We calculated the shear modulus and maximum zone-centre phonon frequency without LO shift of 11 crystals of space group Pm with SevenNet-0, using SevenNet 0.13.0. The results are listed below.

| crystal | shear modulus (GPa) | max. phonon at Γ, no LO shift (cm⁻¹) |
|---|---|---|
| NiPd2PtGe4 | 19.86 | 215.7 |
| TiTaSiGe | 46.35 | 338.8 |
| CoPt3Si3Ge | 32.54 | 355.1 |
| Al5CoCuPt2Ir | 15.96 | 367.1 |
| NiRu3Si4 | 58.44 | 376.1 |
| Ni3RuSi4 | 44.95 | 386.5 |
| CaZn2CdO4 | 21.56 | 513.5 |
| La2LuScO6 | 41.34 | 564.7 |
| HfTiNb2O8 | 66.94 | 655.9 |
| ZnBe3SeO3 | 34.30 | 810.0 |
| Cs2PNO6 | 4.40 | 1321.1 |

The maximum zone-centre phonon frequency without LO shift does not follow the shear modulus in any clear way here. Averaged over the 5 crystals that contain oxygen, the maximum zone-centre phonon frequency without LO shift is 773.0 cm⁻¹. For the rest it is 339.9 cm⁻¹.